Computed band gaps across crystals of space group Amm2 that contain oxygen

This page gives calculated band gaps for 9 crystals of space group Amm2 that contain oxygen. The calculations were done in Quantum ESPRESSO 7.5 at the WC level. All geometries were relaxed with r2SCAN beforehand. Unlike the other columns, the mean atomic mass needs no calculation beyond the formula.

\begin{tabular}{lrr}
\hline
crystal & mean atomic mass (u) & band gap (eV) \\
\hline
ScNbPb2O6 & 65 & 2.77 \\
KHf2BiO6 & 70 & 3.51 \\
KLaHf2O6 & 63 & 3.54 \\
BaTi2PbO6 & 54 & 2.33 \\
ScPb2BiO6 & 76 & 0.00 \\
Ba3HfTi2O9 & 55 & 2.60 \\
ScTaPb2O6 & 74 & 2.77 \\
KScSn2O6 & 42 & 1.25 \\
KScZr2O6 & 36 & 3.39 \\
\hline
\end{tabular}

Of all crystals in the table, KLaHf2O6 has the largest band gap (3.54 eV) and ScPb2BiO6 the smallest band gap (0.00 eV). In this table the band gap and the mean atomic mass do not seem to be related in any clear way.